The table below lists the maximum atomic spin moment and maximum gap near the Fermi level of 6 mercury-doped crystals, calculated with mBJ in VASP 6.6.1. All calculations start from structures previously relaxed with r2SCAN.

| crystal | crystal structure | defect | max. spin moment of an atom (μB) | max. gap near the Fermi level (eV) |
|---|---|---|---|---|
| Li3AlH6 | R-3 | Hg-doped, cell of 40 atoms | 0.1 | 3.212 |
| Al2GaInN4 | P-42m | Hg-doped, cell of 32 atoms | 0.2 | 1.489 |
| LuAl3O6 | R3 | Hg-doped, cell of 40 atoms | 0.2 | 4.699 |
| B6P5N | Cm | Hg-doped, cell of 48 atoms | 0.2 | 1.456 |
| GaF3 | R-3c | Hg-doped, cell of 32 atoms | 0.3 | 6.144 |
| CaTaAlO5 | C2/c | Hg-doped, cell of 32 atoms | 0.4 | 3.074 |

Set against the maximum atomic spin moment, the maximum gap near the Fermi level of these crystals shows no evident trend. The largest maximum atomic spin moment in the table, 0.4 μB, is found for Hg-doped CaTaAlO5. At the other end, Hg-doped Li3AlH6 has the smallest maximum atomic spin moment, 0.1 μB.